# Density, mean nearest-neighbour distance and minimum optical phonon frequency for a set of crystals of space group I-42d

Here 14 crystals of space group I-42d are compared by their density, mean nearest-neighbour distance and minimum optical phonon frequency, each value calculated with PBEsol as implemented in the unnamed plane-wave code.

```
crystal,density (g/cm³),mean nearest-neighbour distance (Å),min. optical phonon at Γ (cm⁻¹)
MgSiN2,3.1,1.8392,289.9
MgGeN2,4.4,1.9258,248.4
GaAgO2,6.5,1.9740,33.6
GeS2,3.2,2.2317,89.1
CuBiS2,5.9,2.3912,-26.9
LiAlSe2,3.5,2.4302,72.0
CdSiAs2,5.1,2.4304,44.9
GeSnP2,4.9,2.4471,54.3
TlCuSe2,7.0,2.4651,44.4
CdGeAs2,5.6,2.4914,41.4
CdSnAs2,5.7,2.6262,40.0
MgGeSb2,4.5,2.6868,37.1
CdSiBi2,7.0,2.7365,12.0
In2SnTe,5.5,2.8224,31.9
```

If the rows are compared pairwise, the one with the higher minimum optical phonon frequency usually has the lower density. Against the tendency, TlCuSe2 combines a higher minimum optical phonon frequency than In2SnTe (44.4 cm⁻¹ against 31.9 cm⁻¹) with a density that is higher (7.0 g/cm³ against 5.5 g/cm³). As usual, imaginary phonon frequencies appear in the table with a negative sign. Where one occurs, the structure is not stable in this form.